Calculated density of states near the Fermi level and formation energy of crystals of the Cu3Au type

In what follows, 11 crystals of the Cu3Au type are compared by their density of states near the Fermi level and formation energy, all calculated with r2SCAN+rVV10 in VASP.

```
crystal  DOS within 0.2 eV of the Fermi level (states/eV per atom)  formation energy (eV/atom)
Ti3Ag                                                        1.710                       0.112
Ti3Cu                                                        1.596                       0.036
Ti3Au                                                        1.461                      -0.268
Mn3Sn                                                        1.069                      -0.022
MgPd3                                                        0.895                      -0.459
AgPt3                                                        0.846                       0.003
ZrRh3                                                        0.816                      -0.745
ZrIr3                                                        0.650                      -0.824
YPb3                                                         0.555                      -0.404
YAl3                                                         0.283                      -0.452
Pt3Sn                                                        0.278                      -0.434
```

Where the density of states near the Fermi level is higher, the formation energy is usually higher too. Against this tendency, MgPd3 has a higher density of states near the Fermi level than YPb3 (0.895 states/eV per atom against 0.555 states/eV per atom) but a lower formation energy (-0.459 eV/atom against -0.404 eV/atom).